This table collects calculated densities of states near the Fermi level for 14 crystals that contain platinum. The calculations were carried out in Quantum ESPRESSO 7.5 with PBE. The crystal structures had already been relaxed with PBEsol before these calculations were done. The mean atomic mass was not calculated but simply worked out from each formula.

```
crystal              mean atomic mass (u)  DOS within 0.2 eV of the Fermi level (states/eV per atom)
AgPt2SbO4 (Immm)                    85.47                                                       0.82
YPtSn2 (P4/mmm)                    130.35                                                       0.50
NiPtGe3 (P3m1)                      94.33                                                       0.48
LuPtSn2 (P4/mmm)                   151.87                                                       0.45
AlCu2Pt (R-3m)                      87.29                                                       0.39
Al3NiPtRh (P4mm)                    72.94                                                       0.37
CoPtSn4 (P4/mmm)                   121.48                                                       0.34
Ni3Pt3Si2Ge (I-4m2)                 98.90                                                       0.31
Al3NiPtIr (P4mm)                    87.82                                                       0.31
Ni5PtSi3 (Amm2)                     63.64                                                       0.27
NiPd2PtSi4 (Pm)                     72.37                                                       0.26
PtIr3Si3Ge (Pm)                    116.08                                                       0.25
Al2GaPt2 (P3m1)                    102.77                                                       0.17
PtIrSi2 (P2_1/m)                   110.87                                                       0.13
```

Of the crystals in the table, AgPt2SbO4 has the highest density of states near the Fermi level (0.82 states/eV per atom) and PtIrSi2 has the lowest density of states near the Fermi level (0.13 states/eV per atom). No clear trend links the mean atomic mass to the density of states near the Fermi level in this set of results. If the table is split into the 5 crystals that contain silicon and the remainder, the mean density of states near the Fermi level is 0.24 states/eV per atom for the first group and 0.43 states/eV per atom for the second.